Using UPET, the maximum shift of a host atom, outward shift of the neighbours and defect formation energy were calculated at the PET-MAD-S 1.6 level for 13 tungsten vacancies in crystals that contain silicon, and the values are summarised in the following table.

| crystal | crystal structure | defect | max. shift of a host atom (Å) | mean outward shift of neighbours (Å) | defect formation energy (eV) |
|---|---|---|---|---|---|
| WSi2 | I4/mmm | W vacancy, −0.5% biaxial strain in the (001) plane, cell of 26 atoms | 0.0 | 0.0 | 3.60 |
| W2Si3Ge | Cmmm | W vacancy (next to 10 Si), cell of 23 atoms | 0.0 | 0.0 | 3.77 |
| TaW3Si8 | Pmmm | W vacancy (site 1 of 2), cell of 23 atoms | 0.0 | 0.0 | 4.11 |
| W3MoSi8 | Cmmm | W vacancy (site 2 of 2), cell of 35 atoms | 0.0 | 0.0 | 3.57 |
| TaW2Si6 | Fmmm | W vacancy, cell of 26 atoms | 0.0 | 0.0 | 3.92 |
| WMoSi2Ge2 | P4mm | W vacancy, cell of 23 atoms | 0.1 | 0.0 | 2.75 |
| WMo2Si6 | C222 | W vacancy, cell of 35 atoms | 0.1 | 0.0 | 2.36 |
| WMoSi4 | P2 | W vacancy (site 2 of 3), cell of 35 atoms | 0.1 | -0.1 | 2.12 |
| WSiC2 | P3m1 | W vacancy (site 2 of 3), cell of 47 atoms | 0.1 | 0.0 | 2.67 |
| WSiGe | Cm | W vacancy (next to 8 Ge and 2 Si), cell of 35 atoms | 0.1 | 0.0 | 1.99 |
| TiWSi4 | F222 | W vacancy, cell of 35 atoms | 0.1 | 0.0 | 2.86 |
| W4Si7Ge | Amm2 | W vacancy (next to 3 Ge and 7 Si), cell of 35 atoms | 0.2 | 0.0 | 2.78 |
| W3Si5Ge | Fmm2 | W vacancy (next to 3 Ge and 7 Si), cell of 26 atoms | 0.2 | 0.0 | 2.72 |

In general, the maximum shift of a host atom tends to be smaller where the defect formation energy is higher. The W vacancy in W4Si7Ge and the W vacancy in WMo2Si6 depart from this pattern: with 2.78 eV against 2.36 eV, the W vacancy in W4Si7Ge has the higher defect formation energy, yet its maximum shift of a host atom of 0.2 Å is larger than the 0.1 Å found for the W vacancy in WMo2Si6. Of the crystals considered, the W vacancy in TaW3Si8 has the highest defect formation energy, at 4.11 eV, whereas the W vacancy in WSiGe, at 1.99 eV, has the lowest.